A table of maximum atomic spin moment and density of states near the Fermi level for point defects in crystals that contain platinum

Using TPSS in VASP 6.6.1, we calculated the maximum atomic spin moment and density of states near the Fermi level of 7 point defects in crystals that contain platinum, and the results are listed below. The geometries come from an earlier relaxation with PBEsol.

| crystal | crystal structure | defect | max. spin moment of an atom (μB) | DOS within 0.4 eV of the Fermi level (states/eV per atom) |
|---|---|---|---|---|
| Co2NiPt | Pmmm | 25% Zn | 1.707 | 1.079 |
| Co4PdPt3 | Cmmm | 16.7% Ni | 1.855 | 1.066 |
| Fe3Pt | Cu3Au type | 25% Pb | 2.531 | 1.020 |
| Fe2Ni9Pt | P4/mmm | 11.1% Cu | 2.848 | 0.994 |
| Fe2PdPt | I4/mmm | Pd vacancy, cell of 31 atoms | 2.963 | 0.722 |
| Fe3Ni5PdPt3 | Pmmm | 20% Cu | 3.084 | 0.871 |
| FePt3 | Cu3Au type | 25% Ru | 3.215 | 1.180 |

The largest maximum atomic spin moment in the table belongs to FePt3 with 25% Ru (3.215 μB). The smallest maximum atomic spin moment belongs to Co2NiPt with 25% Zn (1.707 μB). In this table, maximum atomic spin moment and density of states near the Fermi level show no clear relation to each other.